For 11 films that contain strontium, the electron affinity, surface energy, band gap and ionisation energy were calculated in GPAW at the PBEsol level and are listed in the table.

| crystal | crystal structure | film | electron affinity (eV) | surface energy (J/m²) | band gap (eV) | ionisation energy (eV) |
|---|---|---|---|---|---|---|
| SrF2(001) | Pnma | 7.4 Å | 1.1 | 0.52 | 6.39 | 7.54 |
| BaSrHfTiO6(100) | I-4 | 5.7 Å | 1.3 | 1.02 | 3.61 | 4.90 |
| BaSr2O3(10-10) | P-3m1 | 12.8 Å | 2.0 | 1.31 | 0.60 | 2.58 |
| Sr4BiSb(100) | I4mm | 5.0 Å | 2.2 | 0.42 | 0.16 | 2.36 |
| BaSrPI(11-20) | R3m | 6.9 Å | 2.3 | 0.64 | 0.74 | 3.08 |
| SrSe(110) | rock salt | 11.0 Å | 2.4 | 0.80 | 1.65 | 4.04 |
| SrZnAsF(100) | P4/nmm | 8.1 Å | 2.6 | 0.73 | 1.07 | 3.66 |
| SrAgSF(100) | P4/nmm | 8.1 Å | 3.0 | 0.77 | 0.95 | 3.94 |
| SrCu2SiS4(100) | I-42m | 6.1 Å | 3.4 | 0.38 | 1.53 | 4.96 |
| Sr2MgWO6(100) | I4/m | 8.3 Å | 3.6 | 1.39 | 1.83 | 5.41 |
| SrCd2Sb2(11-20) | P-3m1 | 7.1 Å | 3.6 | 0.62 | 0.37 | 4.01 |

The ionisation energy and the band gap tend to rise together: where the ionisation energy is higher, the band gap is usually larger. SrCd2Sb2(11-20) and BaSrPI(11-20) break the pattern. SrCd2Sb2(11-20) has the higher ionisation energy, 4.01 eV to 3.08 eV, but its band gap is smaller, 0.37 eV to 0.74 eV. The band gap is largest for SrF2(001) and smallest for Sr4BiSb(100), with values of 6.39 eV and 0.16 eV.